Summary of density and mean nearest-neighbour distance across crystals that contain tantalum

For 10 crystals that contain tantalum, the table lists density and mean nearest-neighbour distance. These are calculated values, obtained with PBE in GPAW 26.7.0. The mean atomic mass isn't a calculated result, of course: it follows directly from the formula.

| crystal | mean atomic mass (u) | density (g/cm³) | mean nearest-neighbour distance (Å) |
|---|---|---|---|
| HfTa4C5 (Immm) | 96.2 | 13.9 | 2.24 |
| Ta3NbRu4 (I4/mmm) | 130.0 | 13.5 | 2.73 |
| HfTaC2 (C2/m) | 95.9 | 13.4 | 2.26 |
| Ta2VC3 (P-3m1) | 74.8 | 11.8 | 2.18 |
| TaNbN2 (Pm) | 75.5 | 11.5 | 2.23 |
| TaB2 (P6_3/mmc) | 67.5 | 11.4 | 1.96 |
| TaWMoP3 (Cm) | 92.3 | 10.2 | 2.47 |
| Ta2WSi4Ge2 (C2) | 89.3 | 9.9 | 2.58 |
| TiTaNb2C2 (P3m1) | 73.1 | 8.8 | 2.18 |
| Ta2FeO6 (P4_2/mnm) | 57.1 | 8.0 | 2.01 |

Of all the crystals here, Ta3NbRu4 has the largest mean nearest-neighbour distance (2.73 Å) and TaB2 the smallest (1.96 Å). The table suggests that the mean atomic mass tends to be higher in crystals whose mean nearest-neighbour distance is larger, at least as a rule. Ta2WSi4Ge2 has a larger mean nearest-neighbour distance than HfTa4C5 (2.58 Å against 2.24 Å), but its mean atomic mass, 89.3 u, is lower than that of HfTa4C5, 96.2 u.

It is worth keeping in mind that some of these crystals exist only on paper, and calculations of this sort don't reveal which can be made.